## Results for crystals of three elements: elastic constant C12 and shear modulus

We report the calculated elastic constant C12 and shear modulus of 14 crystals of three elements. All values come from MACE-MPA-0+D3(BJ) runs in MACE.

| crystal | C12 (GPa) | shear modulus (GPa) |
|---|---|---|
| Na3AsS4 (I-43m) | 18 | 11.8 |
| TlSbO2 (P4mm) | 62 | 12.2 |
| LuGaO3 (R3c) | 160 | 68.5 |
| ScAlO3 (R32) | 150 | 101.4 |
| WSeS (P-3m1) | 36 | 32.4 |
| In2SeS (P-6m2) | 29 | 19.9 |
| BiSbSe3 (R3m) | 27 | 16.3 |
| Ga4InP5 (R3m) | 54 | 38.1 |
| AlGa4As5 (I-4m2) | 35 | 36.4 |
| Hf3TiO8 (P-43m) | 140 | 37.6 |
| SnSiO4 (I-4) | -6 | 15.4 |
| ScGaO3 (R-3) | 159 | 76.6 |
| Al4AsP3 (P-43m) | 84 | 42.2 |
| Bi4P2Se3 (P-3m1) | 33 | 15.4 |

In most cases, the elastic constant C12 is higher where the shear modulus is higher. Compared with TlSbO2, In2SeS has a higher shear modulus, 19.9 GPa against 12.2 GPa, and nevertheless a lower elastic constant C12, 29 GPa against 62 GPa. Averaged over the 3 crystals that contain aluminium, the shear modulus is 60.0 GPa. The remaining crystals average 31.3 GPa.